For each of 10 films with (110) faces, the following table gives the maximum atomic spin moment, density of states near the Fermi level and work function as calculated with r2SCAN in VASP 6.6.1. Before these calculations, the structures had been relaxed with PBEsol.

| crystal | crystal structure | film | max. spin moment of an atom (μB) | DOS within 0.2 eV of the Fermi level (states/eV per atom) | work function (eV) |
|---|---|---|---|---|---|
| MnRh2Ge(110) | Heusler | 8.5 Å | 4.1 | 0.5 | 4.676 |
| FeNi(110) | – | 9 Å, Fe at the surface | 3.1 | 0.7 | 4.606 |
| MnNi2Sn(110) | Heusler | 4.2 Å | 4.0 | 0.6 | 4.476 |
| CoNiCu2(110) | Pmmm | 4.1 Å | 2.0 | 0.7 | 4.902 |
| AlFe3Co2(110) | P4/mmm | 7.9 Å | 3.1 | 0.7 | 4.771 |
| FeCo2Si(110) | Heusler | 5.9 Å | 3.1 | 0.5 | 4.806 |
| MnAl2Cu(110) | P4/mmm | 4.0 Å | 3.5 | 0.5 | 4.412 |
| FeRh(110) | CsCl type | 10.5 Å | 3.4 | 0.6 | 4.826 |
| MnNiSb(110) | half-Heusler | 6.2 Å | 4.0 | 0.3 | 4.483 |
| FeCo(110) | – | 8 Å, Fe at the surface | 3.0 | 0.4 | 4.931 |

Across the table, the work function ranges from 4.412 eV for MnAl2Cu(110) to 4.931 eV for FeCo(110). There is a general tendency for the maximum atomic spin moment to be smaller where the work function is larger. An exception is MnRh2Ge(110): its work function (4.676 eV) is larger than that of MnAl2Cu(110) (4.412 eV), yet its maximum atomic spin moment, 4.1 μB, is larger than that of MnAl2Cu(110) (3.5 μB). Splitting the table into the 4 crystals that contain manganese and the rest gives mean values of work function of 4.512 eV and 4.807 eV, respectively.